### Table of gap between filled and empty levels and substitution energy for copper-doped crystals that contain oxygen

The table covers 17 copper-doped crystals that contain oxygen. Their gap between filled and empty levels and substitution energy were obtained from calculations with r2SCAN in the unnamed plane-wave code.

| crystal | crystal structure | defect | gap between filled and empty levels (eV) | substitution energy (eV) |
|---|---|---|---|---|
| Ti2MnNiO6 | R3 | Cu-doped, cell of 40 atoms | 0.000 | 1.297 |
| NiO | R-3m | Cu-doped, cell of 28 atoms | 0.000 | 1.439 |
| MgZn4O5 | I4/mmm | Cu-doped, cell of 50 atoms | 0.693 | 2.090 |
| Mg2ZnO3 | P-3m1 | Cu-doped, cell of 36 atoms | 1.011 | 2.101 |
| TiZnO3 | R3c | Cu-doped, cell of 40 atoms | 0.890 | 2.157 |
| MgZn5O6 | Cm | Cu-doped, cell of 36 atoms | 0.501 | 2.602 |
| MgZnO2 | P3m1 | Cu-doped, cell of 32 atoms | 0.000 | 2.689 |
| Mg3Zn2CdO6 | P31m | Cu-doped, cell of 36 atoms | 0.000 | 2.738 |
| Na2Nb4O11 | C2/m | Cu-doped, cell of 34 atoms | 1.340 | 3.396 |
| In2O3 | R-3c | Cu-doped, cell of 30 atoms | 1.253 | 3.845 |
| La2MgMnO6 | R-3 | Cu-doped, cell of 40 atoms | 0.000 | 4.998 |
| CaZnO2 | P3m1 | Cu-doped, cell of 48 atoms | 0.000 | 5.259 |
| LaAlO3 | R-3c | Cu-doped, cell of 70 atoms | 1.524 | 7.330 |
| SrTiO3 | I4/mcm | Cu-doped, cell of 40 atoms | 0.000 | 10.107 |
| TiO2 | I4_1/amd | Cu-doped, cell of 54 atoms | 0.440 | 10.480 |
| Ta2O5 | C2/c | Cu-doped, cell of 42 atoms | 0.097 | 13.175 |
| HfSiO4 | I4_1/amd | Cu-doped, cell of 48 atoms | 0.000 | 13.762 |

Of all entries, the substitution energy is highest for Cu-doped HfSiO4, at 13.762 eV, and lowest for Cu-doped Ti2MnNiO6, at 1.297 eV. No systematic dependence of the gap between filled and empty levels on the substitution energy is apparent. Averaged over the 7 crystals that contain zinc, the substitution energy is 2.805 eV, against 6.983 eV for the rest. The defects are neutral, and their energies are for atoms exchanged with the pure elements.